## Crystals that contain silicon: elastic constant C11, volume per atom and Debye temperature

The table lists elastic constant C11, volume per atom and Debye temperature for 12 crystals that contain silicon, calculated with PBE in the unnamed plane-wave code.

| crystal | C11 (GPa) | volume per atom (Å³) | elastic Debye temperature (K) |
|---|---|---|---|
| BaAl4Si3 (P4/mmm) | 71.4 | 21.64 | 264.42 |
| ZrSiTe (P4/nmm) | 170.2 | 22.91 | 273.03 |
| SnSiO4 (P-3m1) | 126.4 | 22.32 | 363.08 |
| Zr3Si3N8 (P-6) | 194.3 | 13.86 | 426.07 |
| Co3IrSi4 (R3) | 346.8 | 11.63 | 491.73 |
| FeCo2Si (Heusler) | 268.3 | 11.12 | 510.90 |
| SiO2 (P3_121) | 81.2 | 13.38 | 559.08 |
| CoSi (P2_13) | 365.6 | 10.87 | 625.54 |
| Y2Si3N4O3 (P-42_1m) | 295.4 | 12.01 | 670.10 |
| VSi2 (P6_422) | 366.3 | 12.77 | 792.52 |
| VSi2 (P6_222) | 366.3 | 12.77 | 792.53 |
| Si2B13 (R-3m) | 380.6 | 9.04 | 1084.16 |

The highest elastic constant C11 in the table belongs to Si2B13 (380.6 GPa), the lowest to BaAl4Si3 (71.4 GPa). Crystals with a higher elastic constant C11 mostly have a higher Debye temperature as well.

The tendency does not hold for Zr3Si3N8 compared with SiO2. Although the elastic constant C11 of Zr3Si3N8 is higher (194.3 GPa against 81.2 GPa), its Debye temperature, 426.07 K, is lower than the 559.08 K of SiO2. Splitting the table into the 3 crystals that contain oxygen and the remainder gives mean elastic constants C11 of 167.7 GPa and 281.1 GPa, respectively.

As usual for PBE, volumes are expected to be slightly larger, and densities slightly lower, than measured values.